Numerical results for films with (11-20) faces that contain carbon: minimum direct gap and electron affinity

The following table holds the minimum direct gap and electron affinity of 12 films with (11-20) faces that contain carbon. The values come from calculations in CP2K 2026.2 with LDA. The crystal structures were relaxed beforehand with PBEsol.

| crystal | crystal structure | film | minimum direct gap (eV) | electron affinity (eV) |
|---|---|---|---|---|
| SiPbC2(11-20) | P3m1 | 6.8 Å | 0.3 | 4.9 |
| Si5Ge4C(11-20) | R3m | 3.8 Å | 0.7 | 4.5 |
| Si4GeC(11-20) | P3m1 | 3.6 Å | 0.8 | 4.5 |
| Si2Ge5C(11-20) | P3m1 | 7.5 Å | 0.6 | 4.5 |
| Si2GeC(11-20) | P3m1 | 3.4 Å | 0.6 | 4.4 |
| SiGe2C(11-20) | P3m1 | 7.0 Å | 0.4 | 4.3 |
| VGaC2(11-20) | R3m | 6.5 Å | 0.6 | 4.2 |
| SnC(11-20) | P3m1 | 3.5 Å | 0.2 | 4.2 |
| SiGe6C(11-20) | P3m1 | 3.8 Å | 0.5 | 4.1 |
| Al4C3(11-20) | R-3m | 8.3 Å | 1.2 | 3.9 |
| ZrSiC2(11-20) | R3m | 6.6 Å | 0.8 | 3.2 |
| Ca2Y2As2C(11-20) | P-6m2 | 4.2 Å | 0.3 | 3.0 |

The minimum direct gap is largest for Al4C3(11-20), at 1.2 eV, and smallest for SnC(11-20), at 0.2 eV. Within this table, knowing the electron affinity of a crystal does not indicate its minimum direct gap.